# Table of band gaps for crystals of space group Fm-3m that contain fluorine

Calculated values only: band gaps of 6 crystals of space group Fm-3m that contain fluorine, obtained with VASP 6.6.1 at the AM05 level. Geometries come from an earlier relaxation with r2SCAN. Unlike the other columns, the mean atomic mass needs no calculation, only the formula.

| crystal | band gap (eV) | mean atomic mass (u) |
|---|---|---|
| RbKCa2F6 | 6.501 | 32 |
| TiCoF6 | 0.000 | 28 |
| Cs2SiF6 | 7.378 | 45 |
| K2AgSbF6 | 1.934 | 42 |
| Rb2KAsF6 | 4.575 | 40 |
| LuYF6 | 6.701 | 47 |

Crystals with a higher mean atomic mass mostly have a larger band gap as well, though not in every case. Compare K2AgSbF6 with RbKCa2F6. The mean atomic mass of K2AgSbF6 is 42 u, that of RbKCa2F6 32 u, and yet the band gap of K2AgSbF6 (1.934 eV) is smaller than that of RbKCa2F6 (6.501 eV). The band gap ranges from 0.000 eV for TiCoF6 to 7.378 eV for Cs2SiF6.